Distance to the site's neighbours and density of states near the Fermi level of point defects in crystals that contain niobium

This table holds distance to the site's neighbours and density of states near the Fermi level for 10 point defects in crystals that contain niobium. The values come from PBEsol calculations run in the unnamed code.

| crystal | crystal structure | defect | mean distance to neighbours (Å) | DOS within 0.4 eV of the Fermi level (states/eV per atom) |
|---|---|---|---|---|
| TiNbSi4 | F222 | 6.25% Zn | 2.83 | 0.3 |
| Nb3W | Pmmm | 16.7% Ta, −0.8% biaxial strain in the (100) plane | 2.80 | 1.0 |
| NbS2 | – | Te-doped, sheet, cell of 36 atoms | 2.78 | 0.5 |
| Nb4As3P | Cm | Sb-doped, cell of 48 atoms | 2.68 | 0.3 |
| TaNbP2 | Cm | 5.56% Ge | 2.58 | 0.2 |
| ZrTi2NbSi8 | Cm | Ge-doped, cell of 48 atoms | 2.55 | 0.3 |
| NbWS4 | – | Ta-doped, sheet, cell of 36 atoms | 2.44 | 0.4 |
| NbO | Pm-3m | Se-doped, cell of 24 atoms | 2.41 | 0.4 |
| Zr3Hf2NbN6 | P3m1 | Ta-doped, cell of 48 atoms | 2.20 | 0.3 |
| Nb2AlN3 | C2/m | O-doped, cell of 36 atoms | 2.19 | 0.3 |

For the distance to the site's neighbours, the two ends of the table are O-doped Nb2AlN3 at 2.19 Å and TiNbSi4 with 6.25% Zn at 2.83 Å. For these crystals, the density of states near the Fermi level and the distance to the site's neighbours show no evident connection.